### Transverse speed of sound, mean nearest-neighbour distance and Poisson's ratio of crystals of space group Pm-3m that contain carbon

Listed are 14 crystals of space group Pm-3m that contain carbon and their transverse speed of sound, mean nearest-neighbour distance and Poisson's ratio. The calculations used PET-OMAD-S and were carried out in UPET 0.3.1.

```
crystal	transverse speed of sound (km/s)	mean nearest-neighbour distance (Å)	Poisson's ratio
HfV3C4	4.543	2.1326	0.2511
ZrNb3C4	4.444	2.2502	0.2580
ZrTa3C4	3.544	2.2434	0.2654
MgNi3C	3.361	2.0422	0.3220
Ti3TaC4	4.771	2.1660	0.2266
Sc3SnC	4.111	2.4251	0.1831
HfTi3C4	4.479	2.1961	0.2285
Hf3TaC4	3.580	2.2797	0.2240
Zr3HfCN3	4.071	2.2829	0.2429
Hf3NbC4	3.735	2.2821	0.2279
Zr3TaC4	4.312	2.3001	0.2240
TiTa3C4	3.652	2.2033	0.2608
Zr3NbC4	4.651	2.3034	0.2261
HfNb3C4	4.049	2.2434	0.2582
```

The Poisson's ratio mostly runs against the mean nearest-neighbour distance. A larger mean nearest-neighbour distance usually comes with a lower Poisson's ratio. Compare ZrNb3C4 with Ti3TaC4. With 2.2502 Å against 2.1660 Å, ZrNb3C4 has the larger mean nearest-neighbour distance. Its Poisson's ratio, however, is higher, at 0.2580 against 0.2266.

Sc3SnC has the largest mean nearest-neighbour distance in the table, 2.4251 Å. The smallest mean nearest-neighbour distance belongs to MgNi3C, at 2.0422 Å. One element is exchanged down its group, and the mean nearest-neighbour distance goes up at some steps and not at others: Ti3TaC4 2.1660 Å, Zr3TaC4 2.3001 Å, Hf3TaC4 2.2797 Å.